We start with a table of 12 crystals of three elements. Its columns show the volume per atom and bulk modulus, each calculated with the unnamed plane-wave code at the r2SCAN level.

| crystal | volume per atom (Å³) | bulk modulus (GPa) |
|---|---|---|
| Si9GeSn2 (Fmm2) | 23.718 | 74.76 |
| HfTa3C4 (I4/mmm) | 11.390 | 316.78 |
| Zr2HfN4 (I-42d) | 15.677 | 127.49 |
| ZrHf3C4 (Pm-3m) | 12.635 | 242.03 |
| ZrHf3N4 (P-6m2) | 11.725 | 272.32 |
| ScAlN2 (P4/mmm) | 10.008 | 232.07 |
| BaHfS3 (cubic perovskite) | 24.908 | 81.28 |
| Ir4SiGe3 (R3) | 14.217 | 230.60 |
| Ta4NiPt (I422) | 16.538 | 240.93 |
| MgHgTe2 (R3m) | 34.618 | 38.57 |
| VMoGe4 (Cmme) | 14.773 | 160.86 |
| Zr3HfPb8 (Cm) | 25.330 | 78.05 |

The highest bulk modulus in this table is that of HfTa3C4, 316.78 GPa, while the lowest is that of MgHgTe2, 38.57 GPa. As a rule, crystals with a larger volume per atom have a lower bulk modulus, though there are exceptions. Compared with ScAlN2, ZrHf3C4 has the larger volume per atom (12.635 Å³ against 10.008 Å³), yet its bulk modulus of 242.03 GPa is higher than the 232.07 GPa of ScAlN2.